### Crystals that contain tantalum, with calculated bulk modulus, elastic constant C11 and formation energy

The table below lists the bulk modulus, elastic constant C11 and formation energy of 13 crystals that contain tantalum, all calculated with PET-MAD-S 1.6 in UPET 0.3.1.

```
crystal	structure	bulk modulus (GPa)	C11 (GPa)	formation energy (eV/atom)
TaNbTe8	P422	28.82	71	-0.3331
TaNbCu6Te8	P-42m	33.93	63	-0.3486
Ta2Nb3P5	P-6m2	168.91	260	-1.0776
Ta2W2Mo	I4mm	187.45	291	-0.1006
LiTa2SbN4	I-4m2	206.87	449	-0.5049
TaSi4C5	P3m1	207.35	429	-0.2057
TaNb6C7	P-6m2	227.09	412	-0.3379
Hf4TaN5	I4/mmm	238.64	397	-1.7295
Ta2Nb3N5	R-3m	245.51	345	-1.0807
HfTa3C4	Pm-3m	251.74	600	-0.8302
HfTa5C6	P-3m1	251.87	439	-0.8061
Ta3NbC4	Pm-3m	252.05	601	-0.7243
TaNbCN	P321	278.05	460	-0.8279
```

Taken as a whole, the entries with a higher elastic constant C11 also show a higher bulk modulus in most cases. The trend does not hold for LiTa2SbN4 and Ta2Nb3N5. Although the elastic constant C11 of LiTa2SbN4 is higher (449 GPa compared with 345 GPa), its bulk modulus of 206.87 GPa is lower than the 245.51 GPa of Ta2Nb3N5. Averaged over the 6 crystals that contain carbon, the elastic constant C11 is 490 GPa. The remaining crystals average 268 GPa.